We report elastic constant C44 and mean nearest-neighbour distance of 8 crystals with the bcc structure, all computed with PBEsol using Quantum ESPRESSO 7.5.

```
crystal	C44 (GPa)	mean nearest-neighbour distance (Å)
Tl	13	3.33
Mn	149	2.39
Sc	33	3.14
Cs	1	5.20
Ba	11	4.23
Li	11	2.97
Ca	11	3.74
Mg	32	3.08
```

Crystals with a higher elastic constant C44 mostly have a smaller mean nearest-neighbour distance. Tl and Li run against this trend. The elastic constant C44 of Tl is higher (13 GPa against 11 GPa), but its mean nearest-neighbour distance is larger (3.33 Å against 2.97 Å). The mean nearest-neighbour distance ranges from 2.39 Å for Mn to 5.20 Å for Cs.